The table lists the minimum optical phonon frequency, formation energy and bulk modulus of 8 crystals that contain bismuth. All values were calculated with r2SCAN in the unnamed plane-wave code.

<table>
<tr><th>crystal</th><th>min. optical phonon at Γ (cm⁻¹)</th><th>formation energy (eV/atom)</th><th>bulk modulus (GPa)</th></tr>
<tr><td>Al3BiO6 (R3)</td><td>132</td><td>-2.644</td><td>196</td></tr>
<tr><td>Li2NbBiO6 (R-3)</td><td>120</td><td>-2.037</td><td>136</td></tr>
<tr><td>Y4Bi3Sb (Pm-3m)</td><td>52</td><td>-1.213</td><td>60</td></tr>
<tr><td>Ca4BiAsO (I4mm)</td><td>76</td><td>-1.841</td><td>51</td></tr>
<tr><td>AlInBiAs (Pm)</td><td>33</td><td>-0.211</td><td>50</td></tr>
<tr><td>Na3BiO4 (I-42m)</td><td>137</td><td>-1.388</td><td>46</td></tr>
<tr><td>Mg3Bi2 (P-3m1)</td><td>57</td><td>-0.314</td><td>41</td></tr>
<tr><td>TaGaCd2Bi4 (Pmm2)</td><td>17</td><td>0.359</td><td>40</td></tr>
</table>

The formation energy and the bulk modulus tend to move in opposite directions. This holds for most entries. Y4Bi3Sb and Ca4BiAsO go against this tendency. Y4Bi3Sb has the higher formation energy, -1.213 eV/atom against -1.841 eV/atom. Yet its bulk modulus is higher, 60 GPa against 51 GPa. Split the table into the 4 crystals that contain oxygen and the others. The mean bulk modulus is 107 GPa in the first group. It is 48 GPa in the second.